Crystals that contain copper: calculated maximum zone-centre phonon frequency without LO shift and volume per atom

Below, 6 crystals that contain copper are listed together with their maximum zone-centre phonon frequency without LO shift and volume per atom, which were obtained from revPBE+D3(BJ) calculations in CP2K.

```
crystal      structure  max. phonon at Γ, no LO shift (cm⁻¹)  volume per atom (Å³)
Cu2O             Pn-3m                                 662.2                  12.9
LaCu2           P6/mmm                                 203.1                  19.7
CuAuSn2          P-3m1                                 234.8                  20.3
CuAuSb2          P-3m1                                 229.9                  20.7
GaCuSe2          I-42d                                 250.1                  21.5
GaIn2Cu3Se6      P-4m2                                 241.2                  23.3
```

Of all entries, Cu2O has the highest maximum zone-centre phonon frequency without LO shift, at 662.2 cm⁻¹, while LaCu2 has the lowest, at 203.1 cm⁻¹. No clear relation between the volume per atom and the maximum zone-centre phonon frequency without LO shift is seen in this table.